The values below are calculated, not measured. They give the density and lattice parameter a of 7 crystals of space group Im-3m that contain gallium, from r2SCAN runs in GPAW. The mean atomic mass comes from the formula alone, not from the calculations.

| crystal | density (g/cm³) | mean atomic mass (u) | a (Å) |
|---|---|---|---|
| Ga4CoIr3 | 14.0 | 114.3 | 6.00 |
| Ga4NiIr3 | 14.0 | 114.3 | 6.01 |
| Ga4FeIr3 | 14.1 | 113.9 | 5.99 |
| MnGa4Ir3 | 13.6 | 113.8 | 6.07 |
| Ga4Cu | 6.3 | 68.5 | 5.64 |
| MnGa4 | 6.4 | 66.8 | 5.57 |
| CrGa4 | 6.3 | 66.2 | 5.60 |

The lattice parameter a is largest for MnGa4Ir3 (6.07 Å) and smallest for MnGa4 (5.57 Å). The lattice parameter a and the mean atomic mass tend to rise together. A larger lattice parameter a usually comes with a higher mean atomic mass. Ga4CoIr3 and MnGa4Ir3 are a counterexample. With 6.07 Å against 6.00 Å, MnGa4Ir3 has the larger lattice parameter a. But its mean atomic mass is lower: 113.8 u, against 114.3 u for Ga4CoIr3. Group the crystals that contain iridium. There are 4 of them, with a mean lattice parameter a of 6.02 Å. The others average 5.60 Å.